**On the work function and density of states near the Fermi level of single layers**

The following table gathers calculated work function and density of states near the Fermi level for 9 single layers. The calculations were performed in VASP 6.6.1 at the r2SCAN level. The crystal structures had previously been relaxed with PBEsol.

| crystal | work function (eV) | DOS within 0.2 eV of the Fermi level (states/eV per atom) |
|---|---|---|
| YH | 3.8 | 0.985 |
| YCI | 4.4 | 0.294 |
| YCl | 4.7 | 1.620 |
| NbWTe4 | 5.0 | 0.572 |
| MnFeP2Se6 | 5.1 | 0.477 |
| TiClO | 5.1 | 0.484 |
| MnFeP2S6 | 5.3 | 0.415 |
| VS2 | 5.5 | 0.740 |
| MnFeP2O6 | 5.9 | 0.482 |

As far as these crystals are concerned, the work function and the density of states near the Fermi level seem to vary independently. At 5.9 eV, the work function of MnFeP2O6 is the largest in the table, whereas that of YH, at 3.8 eV, is the smallest.